Survey of crystals that contain silicon with respect to band gaps

The table below lists the band gaps of 13 crystals that contain silicon, calculated with PW91 in PySCF. The geometries were taken from an earlier relaxation carried out with PBE. The column for mean atomic mass is computed from the formula of each crystal and is independent of the method used.

| crystal | structure | mean atomic mass (u) | band gap (eV) |
|---|---|---|---|
| HfMoSi | Pnma | 100.8 | 0.00 |
| SiC | P3m1 | 20.0 | 1.86 |
| SiC | NiAs type | 20.0 | 0.00 |
| SiSn | C2/c | 73.4 | 0.27 |
| PtSi | rock salt | 111.6 | 0.00 |
| SiSn | P-3m1 | 73.4 | 0.00 |
| LaPt2SiGe | P4/nmm | 126.0 | 0.00 |
| Si3N4 | Fd-3m | 20.0 | 3.34 |
| Si3Ge | P3m1 | 39.2 | 0.48 |
| Si3N4 | I-43d | 20.0 | 4.04 |
| SiGe | Pm | 50.4 | 0.32 |
| K2BaSi4 | Ima2 | 46.8 | 1.16 |
| MnNi2Si | Heusler | 50.1 | 0.00 |

As a rule, the crystals whose mean atomic mass is higher are those whose band gap is smaller. The tendency is not without exceptions. The tendency does not hold for SiGe and SiC (NiAs type): with 50.4 u the mean atomic mass of SiGe is higher than the 20.0 u of SiC (NiAs type), while the band gap of SiGe, 0.32 eV, is larger than that of SiC (NiAs type), 0.00 eV.